For 9 crystals that contain zinc, the density of states near the Fermi level, volume per atom and band gap were obtained from LDA calculations in CP2K 2026.2 and are collected in the following table. No calculation is involved in the mean atomic mass, which is fixed by the formula of each compound. As is common for LDA, the calculated band gaps tend to be smaller than the measured ones.

| crystal | structure | DOS within 0.2 eV of the Fermi level (states/eV per atom) | volume per atom (Å³) | band gap (eV) | mean atomic mass (u) |
|---|---|---|---|---|---|
| CaZn2BiAs | P3m1 | 0.1 | 22.67 | 0.000 | 91 |
| Zn2GaCuSe4 | R3m | 0.2 | 21.78 | 0.000 | 72 |
| Zn2TeSe | R-3m | 0.3 | 20.09 | 0.000 | 84 |
| ZnCoAsBr | R3m | 0.4 | 19.19 | 0.000 | 70 |
| ZnSe3N | C2/m | 0.2 | 18.85 | 0.000 | 63 |
| Zn2PF | P-6m2 | 0.1 | 16.00 | 0.000 | 45 |
| ZnNiAg | P-62m | 0.4 | 13.50 | 0.000 | 77 |
| ZnAl2GeO6 | P-6m2 | 0.1 | 10.02 | 0.000 | 29 |
| ZnNi3C | Pm-3m | 0.8 | 10.02 | 0.000 | 51 |

- The mean volume per atom amounts to 20.24 Å³ for the 3 crystals that contain selenium and to 15.23 Å³ for the others.
- On the whole, crystals with a larger volume per atom are found to have a higher mean atomic mass.
- A deviation is observed for ZnCoAsBr compared with ZnNiAg. Its volume per atom is larger (19.19 Å³ against 13.50 Å³), but its mean atomic mass (70 u) is lower than that of ZnNiAg (77 u).